For 12 crystals that contain aluminium, the formation energy and density of states near the Fermi level were calculated with r2SCAN in GPAW and are given in the table. The mean atomic mass column follows directly from each formula.

```
crystal        structure  formation energy (eV/atom)  mean atomic mass (u)  DOS within 0.2 eV of the Fermi level (states/eV per atom)
MgAlB4              Immm                       −0.15                  15.8                                                        0.1
Al2SnPbO6         P4/mmm                       −2.00                  47.6                                                        0.2
AlCu4               I4/m                       −0.16                  56.2                                                        0.3
AlCu3           P6_3/mmc                       −0.20                  54.4                                                        0.3
Al4CuRu             R-3m                       −0.29                  45.4                                                        0.4
Al9Ni              P-6m2                       −0.06                  30.2                                                        0.4
Zn2Al3             P-3m1                        0.15                  42.3                                                        0.4
Al2Mo             P6/mmm                       −0.18                  50.0                                                        0.6
Al2Co       antifluorite                       −0.20                  37.6                                                        0.6
Ca4AlBi             P4mm                       −0.48                  66.0                                                        0.7
AlMo3               Immm                       −0.11                  78.7                                                        0.7
TaNb2Al2W3            C2                       −0.15                 121.5                                                        1.0
```

Mean atomic mass does not follow formation energy in any clear way across these crystals.